## Calculated formation energy and density for crystals that contain hafnium

Calculated here with MACE-MPA-0+D3(BJ) in MACE 0.3.16: formation energy and density of 15 crystals that contain hafnium, one row per crystal.

| crystal | formation energy (eV/atom) | density (g/cm³) |
|---|---|---|
| Hf5SiN8 (R-3m) | -1.56 | 10.082 |
| Hf3N2O3 (Cmcm) | -2.93 | 9.096 |
| ZrHf2TiO8 (I-42m) | -3.58 | 7.839 |
| HfZn2SnO6 (R3) | -2.30 | 7.478 |
| ZrHf2TiO8 (Pmmm) | -3.54 | 7.072 |
| Sr2HfGeO6 (Fm-3m) | -3.11 | 7.004 |
| HfTiO4 (Cmmm) | -3.46 | 6.974 |
| BaCaHfSnO6 (I-4) | -3.03 | 6.948 |
| ZrHf2SiO8 (I-4m2) | -3.34 | 6.885 |
| Sr2HfTiO6 (P4/mbm) | -3.51 | 6.445 |
| HfSi2N4 (Pm) | -1.24 | 5.676 |
| MgScHfIn5O12 (C2) | -2.25 | 5.659 |
| HfTiSi2O8 (P2) | -3.10 | 5.388 |
| ZrHfS4 (P2/m) | -1.67 | 5.057 |
| Hf2SiGeO8 (Cm) | -2.82 | 3.131 |

Range of density: from 3.131 g/cm³ for Hf2SiGeO8 up to 10.082 g/cm³ for Hf5SiN8. Knowing the formation energy of a crystal here says little about its density. Among the 3 crystals that contain nitrogen, the mean density comes to 8.285 g/cm³, while the others have a mean of 6.323 g/cm³.